Computed density and band gap for a set of crystals of four elements

For 10 crystals of four elements, the density and band gap were calculated with PBEsol in VASP. The values are given below.

\begin{tabular}{lrrr}
\hline
crystal & structure & density (g/cm³) & band gap (eV) \\
\hline
CaCu2SiTe4 & I-42m & 5.1 & 0.804 \\
ZrTi2NbSi4 & Pmm2 & 5.3 & 0.000 \\
Al3BiAsP & Imm2 & 4.4 & 0.634 \\
ZnCd3SeS3 & Cm & 5.0 & 0.965 \\
AlIn2B3As6 & Cm & 5.3 & 0.000 \\
ScAl2B5P8 & Cm & 2.9 & 0.297 \\
Ga4As2BrCl & Pm & 4.2 & 0.713 \\
AlFe3AuB7 & Pm & 7.1 & 0.000 \\
MnGaCu2Se4 & I-4 & 5.5 & 0.000 \\
Cd4SbBr2N & I-4m2 & 6.6 & 0.000 \\
\hline
\end{tabular}

The band gap and the density tend to move in opposite directions. An exception is CaCu2SiTe4: its band gap is larger than that of ScAl2B5P8 (0.804 eV against 0.297 eV), yet its density is higher (5.1 g/cm³ against 2.9 g/cm³). Split by whether they contain boron, the crystals give mean band gaps of 0.099 eV (3 crystals) and 0.445 eV (the rest).